For this report I calculated the maximum atomic spin moment, formation energy, extinction coefficient at 193 nm and density of 6 crystals of three elements with PBEsol, using VASP 6.6.1, and the results are collected in the table.

| crystal | max. spin moment of an atom (μB) | formation energy (eV/atom) | extinction coefficient at 193 nm | density (g/cm³) |
|---|---|---|---|---|
| Mn3TeO6 (R-3) | 4.4 | -1.29 | 1.256 | 5.4 |
| VIn3O6 (R3) | 1.7 | -1.78 | 1.250 | 6.8 |
| NdGaO3 (cubic perovskite) | 2.9 | -2.61 | 1.004 | 7.8 |
| Mn4Ga5Ni (P4/mmm) | 2.5 | -0.21 | 2.978 | 8.3 |
| CeGaO3 (cubic perovskite) | 1.0 | -2.58 | 0.988 | 7.5 |
| VInO3 (R3c) | 1.8 | -1.93 | 1.374 | 6.4 |

The extinction coefficient at 193 nm ranges from 0.988 for CeGaO3 to 2.978 for Mn4Ga5Ni. When I compared the extinction coefficient at 193 nm with the formation energy, a higher extinction coefficient at 193 nm was most of the time linked to a higher formation energy. An example that breaks the pattern is NdGaO3 compared with CeGaO3. Its extinction coefficient at 193 nm (1.004) is higher than that of CeGaO3 (0.988), and still its formation energy (-2.61 eV/atom) is lower than the -2.58 eV/atom of CeGaO3.